The values below are formation energy and elastic constant C11 of 7 crystals of space group P4mm, computed with SevenNet-l3i5 as implemented in SevenNet 0.13.0.

| crystal | formation energy (eV/atom) | C11 (GPa) |
|---|---|---|
| SrTaNO2 | −2.3615 | 328 |
| BaTaNO2 | −2.3253 | 312 |
| CaTaNO2 | −2.3100 | 276 |
| HfNi2PdGe2 | −0.5620 | 195 |
| Ni3Pt2MoSi6 | −0.4439 | 181 |
| CuBiO2 | −0.7302 | 119 |
| Mn2AlInCd2Cu2 | 0.0540 | 103 |

The highest elastic constant C11 in the table belongs to SrTaNO2 (328 GPa), the lowest to Mn2AlInCd2Cu2 (103 GPa). Where the elastic constant C11 is higher, the formation energy is usually lower. The tendency does not hold for HfNi2PdGe2 and CuBiO2. With 195 GPa against 119 GPa, HfNi2PdGe2 leads in elastic constant C11, while its formation energy of −0.5620 eV/atom is higher than the −0.7302 eV/atom of CuBiO2. Averaged over the 3 crystals that contain nitrogen, the elastic constant C11 is 305 GPa, compared with 150 GPa for the rest. Calculations like these do not tell whether every listed crystal can be made. Some have never been made and exist only on paper.